## Calculated densities of states near the Fermi level for crystals of two elements

Using CP2K at the PBE level, we calculated the densities of states near the Fermi level of 12 crystals of two elements. The values are listed below. Each crystal structure was first relaxed with r2SCAN, and the calculations were then performed on the relaxed structures. Note the mean atomic mass column: it comes straight from the formula rather than from the calculations.

\begin{tabular}{lrrr}
\hline
crystal & structure & DOS within 0.2 eV of the Fermi level (states/eV per atom) & mean atomic mass (u) \\
\hline
SiC & rock salt & 0.139 & 20 \\
AlNi & P2\_13 & 0.289 & 43 \\
NbN & NiAs type & 0.197 & 53 \\
WC2 & P6\_222 & 0.319 & 69 \\
LuS2 & P4/nmm & 0.135 & 80 \\
InCu & P-3m1 & 0.358 & 89 \\
Ru3Mo2 & P-3m1 & 0.987 & 99 \\
PtRu9 & P-6m2 & 0.862 & 110 \\
LaIn2 & Imma & 0.736 & 123 \\
TaAs & P-62m & 0.371 & 128 \\
CuPt & P4/mmm & 0.904 & 129 \\
AuI & Cmcm & 0.355 & 162 \\
\hline
\end{tabular}

The density of states near the Fermi level and the mean atomic mass broadly move together. A crystal with a higher density of states near the Fermi level will usually have a higher mean atomic mass, though not always. Compare Ru3Mo2 with AuI: Ru3Mo2 has the higher density of states near the Fermi level (0.987 states/eV per atom against 0.355 states/eV per atom) but the lower mean atomic mass (99 u against 162 u). AlNi likewise does not follow the trend when set against LuS2. Its density of states near the Fermi level is higher (0.289 states/eV per atom versus 0.135 states/eV per atom), whereas its mean atomic mass is lower (43 u versus 80 u). Of the crystals in the table, Ru3Mo2 has the highest density of states near the Fermi level (0.987 states/eV per atom) and LuS2 the lowest density of states near the Fermi level (0.135 states/eV per atom). With a density of states near the Fermi level of 0.358 states/eV per atom, InCu is very close to AuI (0.355 states/eV per atom), but the mean atomic mass differs markedly between the two (89 u against 162 u).